For 6 crystals of three elements, the band gaps were calculated with G0W0@PBEsol using VASP 6.6.1, and the values are given below. The crystal structures had been relaxed with PBEsol before these calculations were made. It should be kept in mind that the mean atomic mass is given by the formula alone.

| crystal | structure | mean atomic mass (u) | band gap (eV) |
|---|---|---|---|
| ZrCoBi | half-Heusler | 120 | 1.2 |
| Al3InSb4 | P-43m | 85 | 1.4 |
| ScGaN2 | P-3m1 | 36 | 1.4 |
| Ga4AsP3 | P-43m | 56 | 1.6 |
| ZnBeS2 | P-4m2 | 35 | 4.2 |
| Mg2ZnO3 | I4/mmm | 27 | 4.4 |

The band gap ranges from 1.2 eV for ZrCoBi to 4.4 eV for Mg2ZnO3. Where the band gap is larger, the mean atomic mass is mostly lower. This tendency is not followed by Ga4AsP3 and ScGaN2. Although Ga4AsP3 has the larger band gap (1.6 eV, compared with 1.4 eV for ScGaN2), its mean atomic mass of 56 u is higher than the 36 u of ScGaN2.